Listed below are 9 point defects in crystals that contain oxygen together with their substitution energy, maximum atomic spin moment and maximum gap near the Fermi level. All values were obtained from HSE06 calculations performed in the unnamed code.

```
crystal    crystal structure                      defect  substitution energy (eV)  max. spin moment of an atom (μB)  max. gap near the Fermi level (eV)
ZrO2                  P2_1/c  In-doped, cell of 48 atoms                       8.7                               0.6                               3.393
KNbO3                   Amm2  Ru-doped, cell of 40 atoms                       7.2                               1.6                               2.638
LuVO4               I4_1/amd   P-doped, cell of 36 atoms                       7.0                               0.4                               1.474
Ca2SnO4                 Pbam  As-doped, cell of 28 atoms                       6.4                               0.5                               1.197
Sr3V2O8                 R-3m   P-doped, cell of 52 atoms                       6.2                               0.4                               1.770
Y2O3                    C2/m  Nb-doped, cell of 30 atoms                       4.4                               1.1                               3.270
Li7TaO6                   R3  Zn-doped, cell of 28 atoms                       4.0                               0.1                               3.578
CdSnO3                  Pnma  Ga-doped, cell of 40 atoms                       2.3                               0.2                               2.077
InAgSe2O8               C2/m   F-doped, cell of 48 atoms                       0.0                               0.4                               1.607
```

These data do not suggest a clear dependence of the substitution energy on the maximum gap near the Fermi level. The maximum gap near the Fermi level ranges from 1.197 eV for As-doped Ca2SnO4 to 3.578 eV for Zn-doped Li7TaO6.

Defect energies are given for neutral defects, with atoms exchanged with the pure elements.